Calculations with r2SCAN, run in GPAW 26.7.0, supplied the minimum direct gap, density and volume per atom of the 9 crystals of four elements collected in the table below. Unlike the other columns, the mean atomic mass needs no calculation of this kind, since it comes straight from the formula.

```
crystal	structure	minimum direct gap (eV)	density (g/cm³)	mean atomic mass (u)	volume per atom (Å³)
HfZnTl2S4	C2/m	1.61	7.0	97.61	23.1
Al2GaSb2As	I-4m2	0.82	4.5	73.69	26.9
CsZn4AsP2	P4/mmm	0.46	5.0	66.41	22.0
ZrAl2PbO6	I-42m	3.10	7.2	44.84	10.4
Na2InAgF6	Fm-3m	1.40	3.8	38.27	16.8
ScCuNF	P3m1	1.68	4.0	35.38	14.5
KNa2CuO2	I4mm	2.35	3.0	30.10	16.9
SrTiAl2O6	P4/mmm	1.02	4.8	28.54	9.9
Na2LiScF6	Fm-3m	7.10	2.8	21.19	12.4
```

At one end of the range stands ZrAl2PbO6, whose density of 7.2 g/cm³ is the highest here. At the other end is Na2LiScF6, with 2.8 g/cm³. Broadly speaking, a higher mean atomic mass goes hand in hand with a higher density in this table. The comparison between Na2InAgF6 and SrTiAl2O6 breaks the pattern. The mean atomic mass is 38.27 u for Na2InAgF6 and 28.54 u for SrTiAl2O6, but the density of Na2InAgF6, 3.8 g/cm³, is lower than the 4.8 g/cm³ found for SrTiAl2O6. Density is mean atomic mass divided by volume per atom, so heavier atoms do not guarantee a denser crystal if they are spread out enough. That is what happens with Na2InAgF6: its volume per atom is 16.8 Å³, while that of SrTiAl2O6 is 9.9 Å³. A mean density of 3.2 g/cm³ for the 3 crystals that contain sodium stands against 5.4 g/cm³ for all the others.